Minimum direct gaps for a set of crystals of two elements

The values in the table below are the minimum direct gaps of 8 crystals of two elements, calculated with TPSSh using VASP. Before these calculations, the structures were relaxed with r2SCAN. The column with the mean atomic mass needs no calculation, as it is fixed by the formula.

| crystal | mean atomic mass (u) | minimum direct gap (eV) |
|---|---|---|
| AlN (wurtzite) | 20.49 | 5.1 |
| GaSb (zinc blende) | 95.74 | 0.7 |
| GeO2 (rutile) | 34.88 | 3.0 |
| ZnSe (zinc blende) | 72.18 | 2.2 |
| CaO (rock salt) | 28.04 | 5.1 |
| ZnSe (P4_2/mnm) | 72.18 | 2.4 |
| GaSb (wurtzite) | 95.74 | 0.7 |
| GeO2 (Pbcn) | 34.88 | 3.3 |

Among the crystals that contain oxygen, of which there are 3, the mean minimum direct gap comes to 3.8 eV. The other crystals have a mean of 2.2 eV. The minimum direct gap tends to move opposite to the mean atomic mass, in the sense that crystals whose mean atomic mass is higher mostly have a smaller minimum direct gap.